Calculated outward shift of the neighbours and maximum shift of a host atom of carbon vacancies

The following table contains the calculated outward shift of the neighbours and maximum shift of a host atom for 13 carbon vacancies. All values were obtained with LDA in GPAW.

<table>
<tr><th>crystal</th><th>crystal structure</th><th>defect</th><th>mean outward shift of neighbours (Å)</th><th>max. shift of a host atom (Å)</th></tr>
<tr><td>SiC</td><td>zinc blende</td><td>C vacancy, cell of 53 atoms</td><td>0.02</td><td>0.0</td></tr>
<tr><td>TiC</td><td>zinc blende</td><td>C vacancy, cell of 31 atoms</td><td>-0.02</td><td>0.0</td></tr>
<tr><td>Hf2InC</td><td>P6_3/mmc</td><td>C vacancy, cell of 31 atoms</td><td>0.06</td><td>0.1</td></tr>
<tr><td>HfC</td><td>rock salt</td><td>C vacancy, cell of 31 atoms</td><td>0.07</td><td>0.1</td></tr>
<tr><td>TiTaNbC3</td><td>I4mm</td><td>C vacancy (next to 1 Nb, 4 Ta and 1 Ti), cell of 29 atoms</td><td>0.08</td><td>0.1</td></tr>
<tr><td>C</td><td>I4/mmm</td><td>C vacancy, cell of 31 atoms</td><td>0.12</td><td>0.2</td></tr>
<tr><td>GeC7</td><td>P-43m</td><td>C vacancy (next to 4 C), cell of 31 atoms</td><td>0.05</td><td>0.3</td></tr>
<tr><td>Si4GeC</td><td>Imm2</td><td>C vacancy, cell of 29 atoms</td><td>0.00</td><td>0.3</td></tr>
<tr><td>NbSiC2</td><td>P6_3mc</td><td>C vacancy (next to 1 Nb and 3 Si), cell of 31 atoms</td><td>-0.10</td><td>0.3</td></tr>
<tr><td>Si2GeC</td><td>Cm</td><td>C vacancy (site 1 of 3), cell of 35 atoms</td><td>-0.20</td><td>1.2</td></tr>
<tr><td>Si2Ge3C</td><td>P3m1</td><td>C vacancy, cell of 23 atoms</td><td>-0.24</td><td>1.3</td></tr>
<tr><td>NaAlH2CO5</td><td>Imma</td><td>C vacancy, cell of 39 atoms</td><td>-0.43</td><td>1.4</td></tr>
<tr><td>Ge3C</td><td>P3m1</td><td>C vacancy, cell of 35 atoms</td><td>-0.25</td><td>1.5</td></tr>
</table>

With 0.12 Å, the C vacancy in C showed the largest outward shift of the neighbours of all entries. At the other end, the outward shift of the neighbours of the C vacancy in NaAlH2CO5 was -0.43 Å. When the crystals were compared pairwise, the one with the larger maximum shift of a host atom usually had the smaller outward shift of the neighbours. For the C vacancy in C and the C vacancy in SiC, the relation was reversed: the C vacancy in C had the larger maximum shift of a host atom (0.2 Å, compared with 0.0 Å), yet its outward shift of the neighbours (0.12 Å) was larger than that of the C vacancy in SiC (0.02 Å).